Computed longitudinal speed of sound, mean nearest-neighbour distance, maximum zone-centre phonon frequency without LO shift and Debye temperature for crystals that contain germanium

We calculated the longitudinal speed of sound, mean nearest-neighbour distance, maximum zone-centre phonon frequency without LO shift and Debye temperature of 13 crystals that contain germanium. The method was rigid-ion Morse, and the runs were done in LAMMPS.

| crystal | structure | longitudinal speed of sound (km/s) | mean nearest-neighbour distance (Å) | max. phonon at Γ, no LO shift (cm⁻¹) | elastic Debye temperature (K) |
|---|---|---|---|---|---|
| Zr2GeO6 | C222 | 5.968 | 1.84 | 1044.2 | 200.82 |
| Ba6GeO8 | Fm-3m | 4.422 | 2.33 | 608.4 | 306.61 |
| GeSnO4 | F-43m | 6.479 | 1.75 | 1012.5 | 308.96 |
| Ca2GeO4 | P2_1/c | 5.592 | 1.88 | 877.3 | 409.03 |
| BaGeO3 | R-3m | 5.867 | 2.06 | 882.1 | 458.16 |
| BaSi3GeO9 | P-6c2 | 7.108 | 1.70 | 1037.8 | 542.21 |
| Ca6GeO8 | Fm-3m | 7.601 | 2.15 | 682.2 | 600.42 |
| ZrMn2GeO6 | R3 | 7.669 | 1.97 | 895.1 | 623.17 |
| Zr6TiGeO16 | C2 | 8.146 | 1.96 | 911.7 | 656.57 |
| GeSnO4 | Cmmm | 8.040 | 1.91 | 917.3 | 682.99 |
| MgZnGe2O6 | Pmc2_1 | 8.021 | 1.92 | 906.4 | 719.27 |
| ZrGeO4 | P2_1/c | 8.781 | 1.91 | 961.1 | 729.75 |
| GeO2 | Pbcn | 8.656 | 1.85 | 938.3 | 748.46 |

In the table, Zr2GeO6 has the highest maximum zone-centre phonon frequency without LO shift. That value is 1044.2 cm⁻¹. At the other end sits Ba6GeO8, with 608.4 cm⁻¹. The maximum zone-centre phonon frequency without LO shift and the mean nearest-neighbour distance tend to go opposite ways. A higher maximum zone-centre phonon frequency without LO shift usually comes with a smaller mean nearest-neighbour distance. There can be exceptions. Compare Zr6TiGeO16 with Ca2GeO4. The maximum zone-centre phonon frequency without LO shift is 911.7 cm⁻¹ for Zr6TiGeO16 and 877.3 cm⁻¹ for Ca2GeO4. The mean nearest-neighbour distance is 1.96 Å for Zr6TiGeO16 and 1.88 Å for Ca2GeO4. So here the trend breaks, since the mean nearest-neighbour distance of Zr6TiGeO16 is larger.